Density and volume per atom for a set of crystals of space group P-3m1

For 9 crystals of space group P-3m1, the density and volume per atom were calculated with PBEsol in VASP, and the results are collected in the table. Mean atomic masses are given for reference. They follow from the chemical formulas and are not results of the calculations.

| crystal | density (g/cm³) | mean atomic mass (u) | volume per atom (Å³) |
|---|---|---|---|
| Au2PtSb2 | 12.8 | 167 | 21.59 |
| Ni | 9.4 | 59 | 10.39 |
| BiTe | 8.3 | 168 | 33.54 |
| Be2PbO3 | 8.2 | 46 | 9.26 |
| Sb | 7.7 | 122 | 26.20 |
| Zn2AsP3 | 5.2 | 50 | 16.04 |
| Sr2H3I | 4.5 | 51 | 18.98 |
| Al | 2.8 | 27 | 16.29 |
| Si | 2.3 | 28 | 20.03 |

The density ranges from 2.3 g/cm³ for Si to 12.8 g/cm³ for Au2PtSb2. Crystals with a higher density tend to have a higher mean atomic mass as well. The trend does not hold everywhere. Compared with Sr2H3I, Be2PbO3 has a higher density (8.2 g/cm³ against 4.5 g/cm³), but its mean atomic mass is lower (46 u against 51 u). The lower density of Sr2H3I comes from the room its atoms occupy. Its volume per atom is 18.98 Å³, compared with 9.26 Å³ for Be2PbO3, and this more than offsets the heavier atoms, because density is mean atomic mass over volume per atom. For BiTe the density is 8.3 g/cm³ and for Be2PbO3 it is 8.2 g/cm³, almost the same. Their mean atomic mass, at 168 u and 46 u, is clearly different.